# Computed mean nearest-neighbour distance and surface energy of films that contain manganese

Here are mean nearest-neighbour distance and surface energy for 11 films that contain manganese. The calculations used PET-OMat-S and were carried out in UPET.

| crystal | crystal structure | film | mean nearest-neighbour distance (Å) | surface energy (J/m²) |
|---|---|---|---|---|
| MnNiO2(110) | P4/mmm | 8.7 Å | 2.14 | 0.61 |
| MnP4(010) | P-1 | 10.8 Å | 2.20 | 0.88 |
| MnPBr(100) | Pca2_1 | 5.8 Å | 2.33 | 0.15 |
| MnFe2Co(110) | P4mm | 5.9 Å | 2.41 | 2.45 |
| TiVMnFe(110) | P4mm | 8.1 Å | 2.41 | 2.61 |
| MnCoNi2(110) | Pmmm | 8.3 Å | 2.44 | 1.96 |
| MnAs(100) | Pnma | 5.4 Å | 2.45 | 1.55 |
| MnNi3(111) | Cu3Au type | 4.1 Å | 2.45 | 2.01 |
| V2MnCoSb2(11-20) | R3m | 6.2 Å | 2.46 | 1.46 |
| MnNi(110) | CsCl type | 10.1 Å | 2.48 | 1.79 |
| MnCuSe2(11-20) | R-3m | 5.6 Å | 2.51 | 0.54 |

The surface energy ranges from 0.15 J/m² for MnPBr(100) to 2.61 J/m² for TiVMnFe(110). The surface energy does not follow the mean nearest-neighbour distance in any clear way here.